This page collects calculated shear modulus and volume per atom for 13 crystals of space group Cm that contain silicon. The calculations used PET-MAD-S 1.6 in UPET 0.3.1. The mean atomic mass follows directly from each formula.

```
crystal       shear modulus (GPa)  mean atomic mass (u)  volume per atom (Å³)
Zr4SiGe7                    70.48                 75.12                  18.2
Si7Ge5                      50.91                 46.65                  21.2
SiGe3Sn2                    30.61                 80.57                  26.3
Si3Ge5C2                    69.97                 47.14                  16.9
Ba2SrCdSiGe4                24.78                 88.14                  26.6
Si5Ge4PbC2                  55.13                 55.18                  18.7
WMoSiGe3                   146.56                 87.63                  14.6
BaSr2CdSiGe4                25.95                 82.62                  26.0
Li2HgSiTeSe3                16.03                 75.88                  25.6
Si3Ge7                      43.38                 59.27                  22.0
Si2Ge3Sn2C                  38.20                 65.44                  21.5
TiTa2VSi8                   87.98                 57.12                  14.0
Si2Ge                       50.65                 42.93                  21.0
```

The highest shear modulus in the table belongs to WMoSiGe3, at 146.56 GPa. The lowest belongs to Li2HgSiTeSe3, at 16.03 GPa. The volume per atom and the shear modulus tend to move in opposite directions. Compare SiGe3Sn2 (volume per atom 26.3 Å³, shear modulus 30.61 GPa) with Li2HgSiTeSe3 (volume per atom 25.6 Å³, shear modulus 16.03 GPa). Here the crystal with the larger volume per atom has the higher shear modulus.